**Calculated elastic constant C11, lattice parameter a and Poisson's ratio for crystals with the cubic perovskite structure that contain fluorine**

Using the unnamed code and r2SCAN, we determined the elastic constant C11, lattice parameter a and Poisson's ratio of 6 crystals with the cubic perovskite structure that contain fluorine. The table summarizes these results.

```
crystal  C11 (GPa)  a (Å)  Poisson's ratio
KPdF3        134.6   4.24           0.3812
KZnF3        144.5   4.05           0.2964
RbCdF3       124.8   4.42           0.3228
CsSnF3        88.4   4.73           0.3351
KNiF3        169.2   4.01           0.2807
KCdF3        128.6   4.39           0.3364
```

The highest elastic constant C11 in the table was found for KNiF3, at 169.2 GPa, and the lowest for CsSnF3, at 88.4 GPa. Sorted by lattice parameter a, the crystals appeared in exactly the reverse order of that by elastic constant C11.